### Transverse speed of sound and estimated Vickers hardness for a set of crystals of space group Pmn2_1

Here are 7 crystals of space group Pmn2_1 with their transverse speed of sound and estimated Vickers hardness. None of these numbers were measured. They come from PET-OMat-S calculations run in UPET 0.3.1.

```
crystal	transverse speed of sound (km/s)	estimated Vickers hardness (GPa)
GaIn2Sb2As	2.074	3
Ga2In4Sb3As3	2.118	4
AlInAs2	2.607	5
Al2SbAs	2.939	5
GaAlAs2	3.022	6
Ga2AsP	3.080	7
GaAlN2	5.045	18
```

In most cases, the crystal with the higher transverse speed of sound also has the higher estimated Vickers hardness. On average, the transverse speed of sound is 2.266 km/s for the 3 crystals that contain indium, and 3.522 km/s for the others. At the top for transverse speed of sound stands GaAlN2, with 5.045 km/s. At the bottom stands GaIn2Sb2As, with 2.074 km/s.